Crystals that contain magnesium: band gap and density

PBEsol calculations in VASP 6.6.1 supply the band gap and density for the 12 crystals that contain magnesium of this table.

```
crystal,band gap (eV),density (g/cm³)
Mg4OF6 (P4_2/nmc),5.30,3.3
NaMgHBr2 (Pmmm),3.50,3.3
Mg3HgF8 (Pmmm),2.69,4.7
MgTe (P4_2/mnm),2.34,3.6
Mg5CdSe6 (P3m1),1.74,3.7
Li2Mg2AsP (P-4m2),1.17,2.5
MgHgO2 (Pmn2_1),0.00,7.5
MgZn3 (P6_3/mmc),0.00,5.9
MgBi2O6 (P-42_1m),0.00,7.5
LaMg2Pt9 (R-3m),0.00,15.3
Mg2Sn2Te3S (Pmmm),0.00,5.4
MgAgAuSn (F-43m),0.00,9.8
```

- The highest density is found for LaMg2Pt9 and the lowest for Li2Mg2AsP, with 15.3 g/cm³ and 2.5 g/cm³.
- A higher density mostly goes with a smaller band gap.
- Mg3HgF8 has a higher density than Li2Mg2AsP (4.7 g/cm³ against 2.5 g/cm³). Its band gap, at 2.69 eV, is nevertheless larger than the 1.17 eV of Li2Mg2AsP.